Young's modulus, density and formation energy of crystals of three elements

The Young's modulus, density and formation energy given here for 14 crystals of three elements were obtained by calculation, with SevenNet-l3i5 as the method and SevenNet as the code.

| crystal | Young's modulus (GPa) | density (g/cm³) | formation energy (eV/atom) |
|---|---|---|---|
| SrMg4Ti (P-6m2) | 29.7 | 2.4 | 0.15 |
| Si3Ge11Sn2 (Pm) | 68.6 | 4.7 | 0.06 |
| Mn3Zn4Ni (Cmmm) | 114.8 | 7.6 | -0.03 |
| Sr2Cd5Cu5 (P-6m2) | 45.4 | 6.9 | -0.10 |
| BaZn4Si3 (P4/mmm) | 58.5 | 5.1 | -0.18 |
| Li12AgHg3 (Pm-3m) | 18.8 | 4.7 | -0.25 |
| ZrCrSb2 (P-3m1) | 74.8 | 7.1 | -0.31 |
| TaW3Si8 (Pmmm) | 252.1 | 9.5 | -0.38 |
| Cr5Te3S5 (Cm) | 66.3 | 5.2 | -0.49 |
| TaCrN2 (P-3m1) | 339.5 | 11.2 | -0.57 |
| GaCuO2 (R3m) | 52.5 | 5.5 | -1.05 |
| Hf3NbN4 (Pm-3m) | 270.6 | 12.4 | -1.59 |
| Zr4TiO10 (R-3m) | 228.8 | 5.8 | -3.16 |
| LuYF6 (P2/m) | 112.1 | 5.4 | -4.14 |

As a broad tendency, the crystals with a higher density are also the ones with a higher Young's modulus, though not in every case. One exception is Sr2Cd5Cu5 compared with Si3Ge11Sn2. Although the density of Sr2Cd5Cu5 is higher, at 6.9 g/cm³ against 4.7 g/cm³, its Young's modulus of 45.4 GPa is lower than the 68.6 GPa of Si3Ge11Sn2. The highest density in this set belongs to Hf3NbN4 (12.4 g/cm³), and the lowest density belongs to SrMg4Ti (2.4 g/cm³).